**Crystals of space group C2/m: Poisson's ratio, minimum optical phonon frequency and transverse speed of sound**

We calculated Poisson's ratio, minimum optical phonon frequency and transverse speed of sound for 14 crystals of space group C2/m with EAM, using LAMMPS, and put the results in the table below.

| crystal | Poisson's ratio | min. optical phonon at Γ (cm⁻¹) | transverse speed of sound (km/s) |
|---|---|---|---|
| Co3NiCu2 | 0.32 | 128 | 2.742 |
| Ni4Pd | 0.33 | 121 | 2.544 |
| Ti2W5 | 0.28 | 110 | 2.816 |
| Al3Cu4 | 0.34 | 109 | 2.962 |
| FeCo2Pd2 | 0.37 | 104 | 2.237 |
| Ag3Mo5 | 0.33 | 99 | 2.679 |
| NiCu2Pt | 0.35 | 97 | 2.125 |
| Co5Pd2 | 0.36 | 94 | 2.363 |
| Ni3Pd | 0.33 | 92 | 2.478 |
| CoPd5 | 0.37 | 90 | 2.247 |
| Fe4Co2NiPt | 0.38 | 89 | 1.964 |
| AgAuPd2 | 0.39 | 73 | 1.688 |
| FeAu3 | 0.39 | 62 | 1.570 |
| FeCo6Pt7 | 0.37 | 48 | 1.991 |

Of all the crystals listed, Co3NiCu2 comes out with the highest minimum optical phonon frequency, 128 cm⁻¹, while FeCo6Pt7 has the lowest, 48 cm⁻¹. Roughly speaking, crystals with a higher minimum optical phonon frequency tend to have a higher transverse speed of sound too. One exception is FeCo2Pd2 against Ni3Pd: FeCo2Pd2 has the higher minimum optical phonon frequency (104 cm⁻¹ versus 92 cm⁻¹), but its transverse speed of sound is lower, 2.237 km/s versus 2.478 km/s. Take the 4 crystals that contain iron: mean minimum optical phonon frequency 76 cm⁻¹. The others: mean minimum optical phonon frequency 101 cm⁻¹.